Below are r2SCAN values of elastic constant C33, density and lattice parameter a for 8 crystals of space group P31m, all calculated with VASP.

```
crystal	C33 (GPa)	density (g/cm³)	a (Å)
Al6AsN5	345.8	3.6	5.6340
Cd6TeS5	89.7	4.9	7.3456
GaIn5As6	122.1	5.5	7.3725
ScIn5N6	212.4	6.3	6.1387
AlIn5N6	258.5	6.5	6.0127
In6AsN5	206.7	6.7	6.3543
GaIn5N6	252.0	6.8	6.0445
Hg6TeS5	87.1	7.5	7.3970
```

Crystals with a higher elastic constant C33 tend to have a smaller lattice parameter a. The trend does not hold for GaIn5As6 and Cd6TeS5, among others: GaIn5As6 has the higher elastic constant C33 of the two (122.1 GPa against 89.7 GPa) but a larger lattice parameter a (7.3725 Å against 7.3456 Å). Hg6TeS5 sits at the bottom of the elastic constant C33 range with 87.1 GPa, and Al6AsN5 at the top with 345.8 GPa.